**Crystals of space group Fm-3m compared by minimum direct gaps**

rSCAN calculations in Quantum ESPRESSO 7.5 gave the minimum direct gaps listed here for 8 crystals of space group Fm-3m. Structures: relaxed with r2SCAN before these calculations. Unlike the other columns, the mean atomic mass is fixed by the formula.

| crystal | minimum direct gap (eV) | mean atomic mass (u) |
|---|---|---|
| WMoO6 | 0.39 | 47 |
| Na2PtI6 | 0.53 | 111 |
| Rb2PtI6 | 0.71 | 125 |
| RbKCd2F6 | 3.77 | 46 |
| Cs3YBr6 | 4.60 | 97 |
| RbKCa2F6 | 7.16 | 32 |
| RbKMg2F6 | 8.26 | 29 |
| NaPF6 | 8.36 | 21 |

NaPF6 has the largest minimum direct gap in the table, 8.36 eV, and WMoO6 the smallest, 0.39 eV. In most pairs of crystals, the one with the larger minimum direct gap has the lower mean atomic mass. The trend fails for Rb2PtI6 against WMoO6. With the larger minimum direct gap (0.71 eV against 0.39 eV), Rb2PtI6 has the higher mean atomic mass (125 u against 47 u).